The table lists 12 point defects in crystals that contain antimony together with their defect formation energy and maximum shift of a host atom. All values were calculated with LDA in VASP.

```
crystal     crystal structure                                                                                     defect  defect formation energy (eV)  max. shift of a host atom (Å)
Al2GaSbAs2               P3m1                                Ga-on-Al antisite (next to 1 As and 3 Sb), cell of 24 atoms                           0.1                          0.035
In3Sb              Cu3Au type                                                           O interstitial, cell of 33 atoms                          -2.5                          0.083
Ga2InSbAs2               P3m1                                                        Ga-on-In antisite, cell of 24 atoms                          -0.2                          0.143
Ga3Sb2As                 P3m1  As-on-Sb antisite (site 1 of 2), +3% biaxial strain in the (0001) plane, cell of 24 atoms                          -0.2                          0.153
Ga5InSbAs5               P3m1                                          As-on-Ga antisite (site 5 of 5), cell of 36 atoms                           1.8                          0.155
GaAlSb2                  P3m1                                          Ga-on-Sb antisite (site 6 of 6), cell of 36 atoms                           1.2                          0.177
Ga6Sb5P                    Cm                                          Ga-on-Sb antisite (site 5 of 5), cell of 24 atoms                           0.9                          0.195
BiSb3Te4S2                 Cm                                          Te-on-Sb antisite (site 2 of 3), cell of 30 atoms                           0.8                          0.369
BiSbTe3                     –                                                 Te-on-Bi antisite, sheet, cell of 20 atoms                           1.1                          0.427
InSb              zinc blende                                                               In vacancy, cell of 31 atoms                           2.1                          0.501
In5SbAs2P2                R3m                                                 In vacancy (site 5 of 5), cell of 29 atoms                           1.6                          0.649
AlGa3Sb4                  R3m                                                 Sb vacancy (site 3 of 4), cell of 31 atoms                           2.8                          0.931
```

For the Sb vacancy in AlGa3Sb4 the defect formation energy is 2.8 eV, the highest value in the table. For the O interstitial in In3Sb it is -2.5 eV, the lowest value. Next we compare the maximum shift of a host atom with the defect formation energy. Crystals with a larger maximum shift of a host atom mostly have a higher defect formation energy as well. The Te-on-Sb antisite in BiSb3Te4S2 and the As-on-Ga antisite in Ga5InSbAs5 run against this tendency. Although the Te-on-Sb antisite in BiSb3Te4S2 has the larger maximum shift of a host atom (0.369 Å, compared with 0.155 Å for the As-on-Ga antisite in Ga5InSbAs5), its defect formation energy of 0.8 eV is lower than the 1.8 eV of the As-on-Ga antisite in Ga5InSbAs5.